**Summary of computed elastic constant C12 and elastic constant C11 for crystals of two elements**

The table lists the elastic constant C12 and elastic constant C11 of 9 crystals of two elements, calculated with PBEsol in the unnamed code. The mean atomic mass was not calculated but followed directly from the formula of each crystal.

| crystal | mean atomic mass (u) | C12 (GPa) | C11 (GPa) |
|---|---|---|---|
| LiH (rock salt) | 4 | 10.6 | 90.2 |
| AlNi2 (I4/mmm) | 48 | 186.2 | 199.2 |
| Ni5Sn (R32) | 69 | 169.2 | 309.9 |
| WS3 (P4/ncc) | 70 | 32.6 | 148.8 |
| Ti2In (P6_3/mmc) | 70 | 113.6 | 196.6 |
| WN2 (P-6m2) | 71 | 193.6 | 616.2 |
| Nb3Ni (Pm-3n) | 84 | 109.5 | 373.5 |
| InAs (wurtzite) | 95 | 42.2 | 92.2 |
| Ta8W (I4/mmm) | 181 | 170.3 | 319.8 |

- Of the crystals in the table, WN2 had the highest elastic constant C11 (616.2 GPa) and LiH the lowest elastic constant C11 (90.2 GPa).
- Crystals with a higher elastic constant C11 generally had a higher elastic constant C12, although the trend was not strict.
- For Nb3Ni and AlNi2, the relation was reversed: Nb3Ni had the higher elastic constant C11 (373.5 GPa, compared with 199.2 GPa), yet its elastic constant C12 (109.5 GPa) was lower than that of AlNi2 (186.2 GPa).